Calculated mean nearest-neighbour distance, electron affinity, ionisation energy and surface energy of films that contain aluminium

The following table reports calculated mean nearest-neighbour distance, electron affinity, ionisation energy and surface energy for 14 films that contain aluminium, obtained with r2SCAN in VASP 6.6.1.

| crystal | crystal structure | film | mean nearest-neighbour distance (Å) | electron affinity (eV) | ionisation energy (eV) | surface energy (J/m²) |
|---|---|---|---|---|---|---|
| SrAl2GaAs(11-20) | P3m1 | 4.2 Å | 2.6224 | 3.119 | 4.0 | 0.7 |
| AlIn2SbP2(010) | Imm2 | 10.7 Å | 2.5239 | 4.137 | 4.8 | 0.7 |
| AlGa2As3(11-20) | P3m1 | 8.0 Å | 2.4329 | 3.994 | 5.4 | 0.8 |
| AlGa2As2P(010) | Cm | 7.9 Å | 2.3691 | 4.046 | 5.5 | 0.8 |
| AlInSbP(11-20) | R3m | 4.3 Å | 2.4337 | 3.590 | 5.5 | 0.5 |
| Al4GaAs5(010) | Cm | 6.0 Å | 2.4358 | 4.934 | 5.6 | 0.9 |
| Al3As2P(010) | Imm2 | 17.9 Å | 2.3931 | 4.365 | 5.7 | 0.9 |
| AlN(10-10) | wurtzite | 13.6 Å | 1.8448 | 2.585 | 5.8 | 2.4 |
| Al2In2BP5(010) | Cm | 3.8 Å | 2.1705 | 3.742 | 5.9 | 0.6 |
| Al2InPN2(11-20) | P3m1 | 3.5 Å | 1.9153 | 3.564 | 5.9 | 0.8 |
| GaAlP2(11-20) | P3m1 | 5.8 Å | 2.3241 | 4.502 | 6.0 | 0.9 |
| AlGa5N6(10-10) | P31m | 9.5 Å | 1.8851 | 3.688 | 6.1 | 2.0 |
| ScAl2GaO6(10-10) | P-3m1 | 10.9 Å | 1.8732 | 3.243 | 6.2 | 1.4 |
| ScAlO3(11-20) | R3c | 7.6 Å | 1.8935 | 2.563 | 6.8 | 1.7 |

For the majority of entries, a crystal whose mean nearest-neighbour distance is larger than that of another has a lower ionisation energy. This trend is not without exceptions. GaAlP2(11-20) has a larger mean nearest-neighbour distance than AlN(10-10) (2.3241 Å against 1.8448 Å), yet its ionisation energy is higher (6.0 eV against 5.8 eV). The 5 crystals that contain arsenic have a mean ionisation energy of 5.2 eV, compared with 5.9 eV for the remaining crystals.